Collected here are 8 films with (0001) faces together with their band gap, electron affinity and ionisation energy, as calculated in Quantum ESPRESSO with PBE+D3(BJ). Before these calculations, the structures were relaxed with PBEsol, which is not the method used for the values themselves.

```
crystal         crystal structure             film  band gap (eV)  electron affinity (eV)  ionisation energy (eV)
Al2O3(0001)                  R-3c            6.5 Å            5.1                   1.886                     7.0
SiO2(0001)                 P3_121            9.1 Å            3.7                   4.681                     8.4
GeO2(0001)                 P3_221            9.5 Å            3.4                   4.819                     8.2
C(0001)                  P6_3/mmc  8.3 Å, H-capped            2.5                   0.902                     3.4
Si3N4(0001)                P6_3/m            7.3 Å            2.0                   3.813                     5.8
In2O3(0001)                  R-3c            4.8 Å            1.3                   4.291                     5.6
CaMg2Sb2(0001)              P-3m1           22.4 Å            1.1                   2.790                     3.8
Bi(0001)                     R-3m            3.9 Å            0.5                   4.143                     4.6
```

Among these crystals, Bi(0001) has the smallest band gap, 0.5 eV, and Al2O3(0001) the largest, 5.1 eV. On the whole, the ionisation energy is higher where the band gap is larger, although the rule is not strict. One exception is C(0001), which has a larger band gap than In2O3(0001) (2.5 eV against 1.3 eV) but a lower ionisation energy (3.4 eV against 5.6 eV). The mean band gap is 3.4 eV for the 4 crystals that contain oxygen and 1.5 eV for those that do not.